## On the distance to the site's neighbours and change in volume per atom of point defects in crystals that contain arsenic

The following table holds calculated distance to the site's neighbours and change in volume per atom for 10 point defects in crystals that contain arsenic. The calculations used GFN1-xTB and were run in tblite.

```
crystal      crystal structure                                                               defect  mean distance to neighbours (Å)  change in volume (%)
Al5GaAs6                  Pmm2                                            C-doped, cell of 24 atoms                            2.067                -4.460
AlGa2In2As5                R3m                                           Hg-doped, cell of 30 atoms                            2.590                -0.276
AlGa5As6                  P3m1                                           Hg-doped, cell of 36 atoms                            2.698                 0.810
AlGa2As3                 I-4m2  Ge-doped, −1.2% biaxial strain in the (001) plane, cell of 30 atoms                            2.569                 0.942
Al3Ga4As7                   Cm                                           Ge-doped, cell of 28 atoms                            2.616                 1.076
Al4GaAs5                    Cm                                           Cd-doped, cell of 50 atoms                            2.672                 1.192
Al2AsP                      Pm                                                              8.33% S                            2.411                 1.230
In4AsP3                   Amm2                                           Sn-doped, cell of 32 atoms                            2.773                 1.678
Ga4As3P                   Amm2  Te-doped, −1.5% biaxial strain in the (001) plane, cell of 32 atoms                            2.713                 2.279
AlAs               zinc blende                                           Br-doped, cell of 54 atoms                            2.855                 4.006
```

As a tendency, the distance to the site's neighbours is larger in those crystals whose change in volume per atom is larger. Compare Al2AsP with 8.33% S and Hg-doped AlGa5As6: the first has the larger change in volume per atom, 1.230 % against 0.810 %, but its distance to the site's neighbours is smaller, 2.411 Å against 2.698 Å. Of the crystals in the table, Br-doped AlAs has the largest change in volume per atom, 4.006 %, and C-doped Al5GaAs6 the smallest change in volume per atom, -4.460 %.